The table below lists 19 point defects in crystals that contain chlorine with their maximum shift of a host atom and defect formation energy. All of these values come from MACE-MPA-0+D3(BJ) calculations run in MACE.

```
crystal       crystal structure                                                                       defect  max. shift of a host atom (Å)  defect formation energy (eV)
ZrI2Cl2                    P2/c                                            Cu interstitial, cell of 31 atoms                          0.390                          0.46
ZrCl4                      P2/c                                   Cl vacancy (2-fold site), cell of 29 atoms                          0.315                          0.72
Ba2BiSbCl2O4               Amm2                            Bi-on-Ba antisite (site 2 of 2), cell of 30 atoms                          0.196                          3.85
Nb2Br5Cl3                    Cm                                                 Nb vacancy, cell of 29 atoms                          0.812                          3.58
Cd2Hg2I5Cl3                Pmm2                                             I interstitial, cell of 25 atoms                          1.972                          0.46
Li6ZnCl8                  Fm-3m                                            Cu interstitial, cell of 31 atoms                          0.077                          1.72
LiCl                       Immm          Cl vacancy, −2% biaxial strain in the (110) plane, cell of 31 atoms                          0.199                         -0.93
Ta2Br5Cl3                    Cm                                            Li interstitial, cell of 31 atoms                          0.059                         -2.04
HfNCl                      R-3m  Li interstitial, +1.6% biaxial strain in the (0001) plane, cell of 25 atoms                          0.081                         -0.99
CaCl2                  fluorite                                                 Cl vacancy, cell of 23 atoms                          0.243                          3.41
CdCl2                      R-3m                                            Cl interstitial, cell of 49 atoms                          1.917                          2.93
K4NaCl5                    I4/m                                             H interstitial, cell of 31 atoms                          0.224                          1.80
ZrPCl                      P3m1       Cl vacancy, +2.4% biaxial strain in the (0001) plane, cell of 26 atoms                          0.101                          3.69
ScAlCl6                      R3                                          Cl-on-Al antisite, cell of 32 atoms                          0.795                          7.51
Zr4BrN4Cl3                    –                            Cl vacancy (site 1 of 2), sheet, cell of 35 atoms                          0.132                          3.29
HfTiN2Cl2                  Pmm2                                    N vacancy (site 1 of 2), cell of 23 atoms                          0.279                          2.36
AlCl3                      C2/m    O interstitial, −1.5% biaxial strain in the (001) plane, cell of 33 atoms                          0.985                         -0.06
Zr2TiSnN4Cl4               Fmm2                                            Zr interstitial, cell of 37 atoms                          0.848                         -1.26
Na3BrCl2                 I4/mmm                         Na vacancy (next to 4 Br and 2 Cl), cell of 29 atoms                          0.130                          3.88
```

Of all the crystals here, the I interstitial in Cd2Hg2I5Cl3 has the largest maximum shift of a host atom, at 1.972 Å, and the Li interstitial in Ta2Br5Cl3 has the smallest, at 0.059 Å. The maximum shift of a host atom and the defect formation energy seem unrelated for these crystals, at least in any way the table makes clear. The Bi-on-Ba antisite in Ba2BiSbCl2O4 and the Cl vacancy in LiCl have nearly the same maximum shift of a host atom, 0.196 Å and 0.199 Å, but their defect formation energy differs clearly: 3.85 eV against -0.93 eV. The energies refer to neutral defects, where atoms are exchanged with the pure elements.